### Lattice parameter a, elastic constant C44, shear modulus and Poisson's ratio of crystals with the cubic perovskite structure

In the table, 6 crystals with the cubic perovskite structure are given with their lattice parameter a, elastic constant C44, shear modulus and Poisson's ratio, which were obtained from PBE+U calculations in SIESTA.

```
crystal  a (Å)  C44 (GPa)  shear modulus (GPa)  Poisson's ratio
CsCaF3   4.548         21                27.09             0.28
CsCdF3   4.516         24                29.25             0.30
CsMnF3   4.370         33                33.84             0.29
CsMgF3   4.239         45                38.51             0.25
SrTiO3   3.966        112               111.63             0.23
MgTiO3   3.862         73                88.26             0.28
```

The sequence of crystals by shear modulus is reproduced exactly in their sequence by elastic constant C44. The elastic constant C44 of SrTiO3, 112 GPa, is the highest value in the table. At the other end, 21 GPa is obtained for CsCaF3.